### Calculated outward shift of the neighbours and gap between filled and empty levels of point defects in crystals that contain nitrogen

Calculated values of outward shift of the neighbours and gap between filled and empty levels are given for 11 point defects in crystals that contain nitrogen. All calculations were carried out in the unnamed code at the r2SCAN level.

| crystal | crystal structure | defect | mean outward shift of neighbours (Å) | gap between filled and empty levels (eV) |
|---|---|---|---|---|
| LiH3C3N3ClO3 | R3m | H vacancy, cell of 27 atoms | -0.461 | 1.443 |
| Si2GeN4 | P1 | N vacancy (site 9 of 16), cell of 27 atoms | -0.088 | 0.000 |
| Al2GaInN4 | P-42m | In-on-Al antisite, cell of 32 atoms | 0.213 | 2.124 |
| Si3Ge3N8 | Imm2 | N vacancy (site 4 of 4), cell of 27 atoms | 0.025 | 0.000 |
| AlGaIn2N4 | I-4 | Al-on-Ga antisite, cell of 32 atoms | -0.051 | 1.427 |
| Al2Ga3InN6 | Cm | Al-on-Ga antisite (site 1 of 3), cell of 36 atoms | -0.049 | 2.350 |
| GaAlN2 | P-4m2 | N vacancy (next to 2 Al and 2 Ga), cell of 31 atoms | -0.030 | 0.000 |
| Y2GaInN4 | R-3m | In-on-Ga antisite, cell of 32 atoms | 0.064 | 2.239 |
| Sc3In2N5 | Immm | Sc-on-In antisite, cell of 30 atoms | -0.044 | 1.534 |
| ScAlInN3 | P-3m1 | In vacancy (site 2 of 2), cell of 47 atoms | 0.103 | 0.000 |
| BaCuN | C2/c | N vacancy (site 2 of 2), cell of 35 atoms | -0.048 | 0.000 |

No clear relation between gap between filled and empty levels and outward shift of the neighbours is apparent in this table. The outward shifts of the neighbours range from -0.461 Å for the H vacancy in LiH3C3N3ClO3 to 0.213 Å for the In-on-Al antisite in Al2GaInN4.